Using VASP at the rev-vdW-DF2 level, we obtained the change in volume per atom and distance to the site's neighbours of 10 point defects in crystals that contain tellurium, as listed below.

| crystal | crystal structure | defect | change in volume (%) | mean distance to neighbours (Å) |
|---|---|---|---|---|
| MoTe2 | R3m | 14.3% Fe | -0.370 | 2.613 |
| Sb4Te3Se3 | C2/m | 25% Ge | -4.747 | 2.908 |
| Ga2TeSe | P6_3mc | 12.5% Sb, +0.8% biaxial strain in the (0001) plane | -0.768 | 2.637 |
| MoTeS | Cm | 12.5% Bi | 3.828 | 2.942 |
| Bi2TeI | R-3m | 25% Pb, −1.6% biaxial strain in the (0001) plane | -2.403 | 3.254 |
| W4Te5S3 | Cm | 10% Sb | -0.293 | 2.785 |
| TaWTe4 | P-6m2 | As-doped, cell of 24 atoms | -1.884 | 2.562 |
| MoTeSe | Cm | 12.5% As | -2.300 | 2.535 |
| NbWTe2Se2 | P3m1 | 12.5% As | -0.052 | 2.557 |
| Mo2Te3S | P3m1 | 8.33% Sb | -0.912 | 2.776 |

No clear relation between distance to the site's neighbours and change in volume per atom is apparent in this table.